Mean nearest-neighbour distance, minimum optical phonon frequency and formation energy of crystals of three elements, calculated

Calculated values of mean nearest-neighbour distance, minimum optical phonon frequency and formation energy follow for 10 crystals of three elements. Method: PET-OMat-S. Program: UPET.

| crystal | structure | mean nearest-neighbour distance (Å) | min. optical phonon at Γ (cm⁻¹) | formation energy (eV/atom) |
|---|---|---|---|---|
| GdMgIr4 | F-43m | 2.80 | 28 | -0.521 |
| NaZnGe | P4/nmm | 2.78 | 76 | -0.105 |
| Al13Co2Sn | Amm2 | 2.64 | -52 | 0.026 |
| NaPdSi2 | Cmcm | 2.57 | 58 | -0.232 |
| Hf3P2S3 | P-62m | 2.56 | 64 | -1.129 |
| Ni4PdPt2 | R3m | 2.55 | 41 | 0.036 |
| LaAu2B2 | I4/mmm | 2.30 | -29 | -0.099 |
| ZrNb4N5 | R-3m | 2.23 | 86 | -1.092 |
| HfTi3N2 | Amm2 | 2.11 | 62 | -1.324 |
| ErZrC4 | Pmmm | 1.90 | -229 | 0.241 |

Crystals with a higher formation energy mostly have a lower minimum optical phonon frequency. Compare NaZnGe and GdMgIr4. Formation energy: -0.105 eV/atom and -0.521 eV/atom. Minimum optical phonon frequency: 76 cm⁻¹ and 28 cm⁻¹. So NaZnGe has the higher formation energy but the higher minimum optical phonon frequency. The formation energy ranges from -1.324 eV/atom for HfTi3N2 to 0.241 eV/atom for ErZrC4.

The table lists imaginary frequencies as negative numbers. If one appears, the structure is not stable in this form.